This table gives distance to the site's neighbours, gap between filled and empty levels and change in volume per atom for 13 zirconium-doped crystals. They were computed in VASP at the r2SCAN level.

```
crystal    crystal structure                      defect  mean distance to neighbours (Å)  gap between filled and empty levels (eV)  change in volume (%)
Na3BiO4                 P2/c  Zr-doped, cell of 32 atoms                           2.1189                                       0.2                   0.0
TaNbP2                  Imm2  Zr-doped, cell of 36 atoms                           2.5905                                       0.0                   0.9
ThPdSn          half-Heusler  Zr-doped, cell of 24 atoms                           2.8041                                       0.5                  −2.1
Hf2CN4                 P-3m1  Zr-doped, cell of 28 atoms                           2.1170                                       2.7                   0.4
SnO2                P4_2/mnm  Zr-doped, cell of 24 atoms                           2.0954                                       2.2                   0.9
Hf2SiSnO8              I-4m2  Zr-doped, cell of 24 atoms                           2.0636                                       4.2                   0.6
TiSiC2                P6_3mc  Zr-doped, cell of 32 atoms                           2.1288                                       1.3                   1.7
SrTiO3      cubic perovskite  Zr-doped, cell of 35 atoms                           2.0564                                       2.4                   2.7
YTaO4                   C2/c  Zr-doped, cell of 24 atoms                           2.2466                                       0.1                  −2.5
MoSi2                 P6_222  Zr-doped, cell of 27 atoms                           2.6809                                       0.0                   2.4
ThPtSn          half-Heusler  Zr-doped, cell of 24 atoms                           2.7899                                       0.9                  −2.1
YSc2Al2N5                R3m  Zr-doped, cell of 40 atoms                           2.2205                                       0.0                   0.1
TaAs                  I4_1md  Zr-doped, cell of 36 atoms                           2.6646                                       0.0                   0.8
```

The gap between filled and empty levels and the distance to the site's neighbours tend to move in opposite directions: a larger gap between filled and empty levels usually goes with a smaller distance to the site's neighbours. Zr-doped ThPtSn and Zr-doped YSc2Al2N5 go against this tendency. The gap between filled and empty levels of Zr-doped ThPtSn is larger (0.9 eV against 0.0 eV), yet its distance to the site's neighbours is larger: 2.7899 Å against 2.2205 Å.